The table lists the minimum optical phonon frequency and maximum zone-centre phonon frequency without LO shift of 9 crystals that contain vanadium. All values were calculated with PET-OMat-S in UPET 0.3.1.

```
crystal,structure,min. optical phonon at Γ (cm⁻¹),"max. phonon at Γ, no LO shift (cm⁻¹)"
Ti2VMoO8,Cmm2,-115.9,838
SrZrVPbO6,F-43m,-120.0,801
VMo3N4,P-3m1,125.7,600
V4W4Si3Sn,P-43m,-121.6,263
V4Ni4N,Imm2,-60.4,617
VGaSb4O10,Cm,41.6,884
HfVGa4,Pmmm,52.1,250
VCr3B3C,Amm2,215.9,834
Ta3VS10,P4mm,-115.8,507
```

Compare the maximum zone-centre phonon frequency without LO shift with the minimum optical phonon frequency. No clear pattern connects the two in this table. The table lists negative phonon frequencies. By convention, a negative value here marks an imaginary frequency. The structure in this form is therefore not stable.